The table below lists the calculated formation energy, density and mean nearest-neighbour distance of 18 crystals of space group R-3m, obtained with LDA in SIESTA. Only the mean atomic mass was obtained without calculation, simply from the formula.

| crystal | mean atomic mass (u) | formation energy (eV/atom) | density (g/cm³) | mean nearest-neighbour distance (Å) |
|---|---|---|---|---|
| Li4Cr3NiO8 | 23.2 | -2.19 | 4.7 | 1.9808 |
| CuO2 | 31.8 | -0.32 | 5.8 | 1.9169 |
| LiCu3O2 | 38.3 | -0.90 | 5.4 | 1.7819 |
| AlSiSe | 44.7 | -0.50 | 3.2 | 2.4055 |
| GaAgO2 | 52.4 | -1.54 | 7.5 | 2.0039 |
| GeSnS2 | 63.9 | -0.48 | 5.0 | 2.7303 |
| InAgS2 | 71.7 | -0.56 | 6.3 | 2.6509 |
| Al4AgPtRu2 | 76.6 | -0.60 | 9.3 | 2.5780 |
| NaSn2As2 | 82.1 | -0.28 | 5.5 | 2.7552 |
| CdSnAs2 | 95.2 | -0.02 | 7.2 | 2.7965 |
| Rh3Pb2S2 | 112.5 | -0.47 | 10.2 | 2.4577 |
| TiPt | 121.5 | -0.61 | 13.5 | 2.7253 |
| AlAuI4 | 121.9 | -0.61 | 6.7 | 2.8832 |
| In2Te3 | 122.5 | -0.28 | 7.0 | 2.9264 |
| SnTe | 123.2 | -0.23 | 6.5 | 2.9413 |
| CuPt | 129.3 | -0.14 | 16.4 | 2.6122 |
| Pb2SeS | 131.4 | -0.63 | 8.2 | 2.9701 |
| AuIrSe2 | 136.8 | 0.07 | 10.5 | 2.4489 |

Density and mean atomic mass tend to move together here, a higher density mostly coming with a higher mean atomic mass. Against the tendency, Al4AgPtRu2 combines a higher density than SnTe (9.3 g/cm³ against 6.5 g/cm³) with a mean atomic mass that is lower (76.6 u against 123.2 u). Although its atoms are heavier, SnTe is the less dense of the two. The reason is that they take up more room: the volume per atom is 31.367 Å³ for SnTe against 13.649 Å³ for Al4AgPtRu2, and density is the mean atomic mass divided by the volume per atom. At the top of the range stands CuPt, with a density of 16.4 g/cm³. At the bottom stands AlSiSe, with 3.2 g/cm³.